**Tabulated mean nearest-neighbour distance, band gap and density for crystals that contain zinc**

Calculated values of the mean nearest-neighbour distance, band gap and density are given below for 9 crystals that contain zinc. They were obtained with LDA, using SIESTA 5.4.2. No calculation enters the mean atomic mass, which is fixed by the formula of each crystal.

```
crystal            mean atomic mass (u)  mean nearest-neighbour distance (Å)  band gap (eV)  density (g/cm³)
YZn (rock salt)                   77.14                               2.8829            0.0             5.35
MgZn3P2S (P4/mmm)                 44.92                               2.4562            0.0             4.15
LiZnAuSn (F-43m)                  97.00                               2.7763            0.0             9.78
ZnGeN2 (P-6m2)                    41.51                               1.8606            0.0             5.61
Zn3SnO4 (P3m1)                    47.36                               1.9915            0.0             6.11
Zn4Te2SeS (Amm2)                  78.47                               2.4055            1.1             5.61
ZnSiP2 (I-42d)                    38.85                               2.2721            1.2             3.48
Zn6Te5Se (P31m)                   92.44                               2.5463            1.2             5.72
Mg2Zn2Te3S (Pmm2)                 74.28                               2.5284            1.2             4.47
```

A tendency is seen for the mean atomic mass to increase with the mean nearest-neighbour distance: crystals with a larger mean nearest-neighbour distance mostly show a higher mean atomic mass. An exception is provided by YZn and Zn6Te5Se. The mean nearest-neighbour distance is larger for YZn, at 2.8829 Å compared with 2.5463 Å, yet the mean atomic mass of YZn is lower, at 77.14 u compared with 92.44 u.